**Computed volume per atom and density of states near the Fermi level for crystals of space group I4/mmm**

The table lists the volume per atom and density of states near the Fermi level of 6 crystals of space group I4/mmm, all calculated with SG4 in VASP 6.6.1.

| crystal | volume per atom (Å³) | DOS within 0.2 eV of the Fermi level (states/eV per atom) |
|---|---|---|
| SrAg2Ge2 | 20.8 | 0.300 |
| SrPd2Ge2 | 19.4 | 0.551 |
| SrNi2Ge2 | 17.3 | 0.643 |
| Nb3Ag4 | 17.1 | 0.652 |
| Nb3Ni4 | 13.6 | 0.692 |
| Nb3Pd4 | 15.9 | 0.825 |

Crystals with a higher density of states near the Fermi level mostly have a smaller volume per atom. Compare Nb3Pd4 and Nb3Ni4. Although the density of states near the Fermi level of Nb3Pd4 is higher (0.825 states/eV per atom against 0.692 states/eV per atom), its volume per atom (15.9 Å³) is larger than the 13.6 Å³ of Nb3Ni4.

Among these crystals, SrAg2Ge2 has the largest volume per atom, at 20.8 Å³, while Nb3Ni4 has the smallest, at 13.6 Å³. Averaged over the 3 crystals that contain niobium, the volume per atom comes to 15.5 Å³. For the others the mean is 19.2 Å³.